# Band gap, density and volume per atom across crystals of space group Ima2

Let me start with what is in the table: 11 crystals of space group Ima2 and their band gap, density and volume per atom, each value from a VASP 6.6.1 calculation with PBE.

| crystal | band gap (eV) | density (g/cm³) | volume per atom (Å³) |
|---|---|---|---|
| Mg2SeS | 2.7 | 2.7 | 24.911 |
| BaLi2Si4 | 0.9 | 2.7 | 23.439 |
| HfGeO4 | 3.9 | 3.2 | 27.147 |
| CdZnS2 | 1.3 | 4.4 | 23.023 |
| Sn2TeS3 | 0.0 | 4.7 | 26.875 |
| MgSnTeSe | 0.2 | 5.1 | 28.367 |
| Ba2ZnBiSb | 0.2 | 5.9 | 37.795 |
| GaTlTeSe | 0.5 | 6.6 | 30.157 |
| SrZnPt | 0.0 | 8.5 | 22.720 |
| PrMnCo | 0.0 | 8.9 | 15.895 |
| KAu4GeSn | 0.0 | 10.2 | 23.658 |

If we take just the 3 crystals that contain sulfur, their density averages 3.9 g/cm³, against 6.4 g/cm³ for the other crystals. Most of the time, the crystal with the larger band gap is the one with the lower density. One exception is GaTlTeSe against Sn2TeS3: GaTlTeSe has the larger band gap (0.5 eV against 0.0 eV), yet its density is higher, 6.6 g/cm³ against 4.7 g/cm³. Here the method is PBE, which usually gives slightly larger volumes than measured and therefore slightly low densities.